# Computed band gap and minimum optical phonon frequency for a set of crystals that contain tellurium

Calculations with PBE in SIESTA give the band gap and minimum optical phonon frequency of the 6 crystals that contain tellurium listed below.

```json
[
  {"crystal": "ZnCdTe2", "structure": "Pmc2_1", "band gap (eV)": 0.99, "min. optical phonon at Γ (cm⁻¹)": 32},
  {"crystal": "Pb2TeSe", "structure": "P3m1", "band gap (eV)": 1.07, "min. optical phonon at Γ (cm⁻¹)": 28},
  {"crystal": "Cd3Te2Se", "structure": "P6_3mc", "band gap (eV)": 0.38, "min. optical phonon at Γ (cm⁻¹)": 20},
  {"crystal": "Hg4TeSeS2", "structure": "P3m1", "band gap (eV)": 0.00, "min. optical phonon at Γ (cm⁻¹)": 19},
  {"crystal": "K4SnTe4", "structure": "P-43m", "band gap (eV)": 0.63, "min. optical phonon at Γ (cm⁻¹)": 16},
  {"crystal": "Li6TeC", "structure": "P-6m2", "band gap (eV)": 0.00, "min. optical phonon at Γ (cm⁻¹)": -150}
]
```

As a rule, though not without exceptions, a higher minimum optical phonon frequency goes with a larger band gap in this table. ZnCdTe2 and Pb2TeSe go against the tendency. With 32 cm⁻¹ against 28 cm⁻¹, the minimum optical phonon frequency of ZnCdTe2 is higher, while its band gap, 0.99 eV, is smaller than that of Pb2TeSe, 1.07 eV. Compared with measured band gaps, those from PBE are usually too small. Phonon frequencies below zero in the table are imaginary frequencies. Their presence means the structure cannot be stable in this form.